## Calculated values of maximum gap near the Fermi level and maximum atomic spin moment for point defects in crystals that contain titanium

The maximum gap near the Fermi level and maximum atomic spin moment of 9 point defects in crystals that contain titanium were computed at the PBEsol+U level with SIESTA 5.4.2. The table below gives the results. The geometries came from an earlier relaxation with PBEsol.

| crystal | crystal structure | defect | max. gap near the Fermi level (eV) | max. spin moment of an atom (μB) |
|---|---|---|---|---|
| BaSrTi2O6 | P4mm | Ti vacancy (site 1 of 2), cell of 29 atoms | 2.05 | 0.633 |
| SrTiO3 | I4/mcm | Sr-on-Ti antisite, cell of 40 atoms | 1.89 | 0.407 |
| PbTiO3 | P4mm | 5.56% Cl | 1.80 | 0.634 |
| ZrHfTiGeO8 | Pm | 12.5% N | 0.84 | 0.780 |
| TiO2 | P6_222 | Al-doped, cell of 27 atoms | 3.71 | 0.162 |
| Sr2TiO4 | Immm | O vacancy (site 3 of 3), −0.75% biaxial strain in the (100) plane, cell of 34 atoms | 2.05 | 0.432 |
| HfTiO4 | Cm | 25% Nb | 2.98 | 0.430 |
| TiSiO4 | C2 | Ga-doped, cell of 36 atoms | 4.12 | 0.155 |
| HfTi2GeO8 | Cmm2 | O vacancy (site 2 of 4), cell of 23 atoms | 1.02 | 0.514 |

The maximum gap near the Fermi level mostly fell as the maximum atomic spin moment rose across the table. The Ti vacancy in BaSrTi2O6 (maximum atomic spin moment 0.633 μB, maximum gap near the Fermi level 2.05 eV) and the Sr-on-Ti antisite in SrTiO3 (maximum atomic spin moment 0.407 μB, maximum gap near the Fermi level 1.89 eV) did not fit: the crystal with the larger maximum atomic spin moment had the larger maximum gap near the Fermi level.